The table below lists the ionisation energy, mean nearest-neighbour distance and band gap of 8 films with (110) faces that contain selenium, calculated at the r2SCAN level with VASP 6.6.1.

| crystal | crystal structure | film | ionisation energy (eV) | mean nearest-neighbour distance (Å) | band gap (eV) |
|---|---|---|---|---|---|
| Cd3SeS2(110) | Cmc2_1 | 12.6 Å | 6.253 | 2.53 | 1.96 |
| GaCuSe2(110) | I-42d | 4.0 Å | 5.779 | 2.34 | 2.30 |
| Mg2SeS(110) | P4/mmm | 10.6 Å | 5.749 | 2.59 | 3.08 |
| Cd2TeSe(110) | Pmn2_1 | 8.0 Å | 5.624 | 2.61 | 1.30 |
| HgSe(110) | zinc blende | 4.3 Å | 5.554 | 2.59 | 1.37 |
| InCuSe2(110) | I-42d | 8.2 Å | 5.160 | 2.42 | 0.90 |
| TlCuSe2(110) | I-42d | 4.1 Å | 4.995 | 2.40 | 0.38 |
| GeSnSe2(110) | Cmc2_1 | 12.5 Å | 4.886 | 2.61 | 1.29 |

A larger band gap tends to go with a higher ionisation energy, although not in every case. This does not hold for every pair. Mg2SeS(110) has the larger band gap (3.08 eV against 1.96 eV for Cd3SeS2(110)), yet its ionisation energy is lower: 5.749 eV against 6.253 eV. At the top of the range for ionisation energy is Cd3SeS2(110), with 6.253 eV. At the bottom is GeSnSe2(110), with 4.886 eV.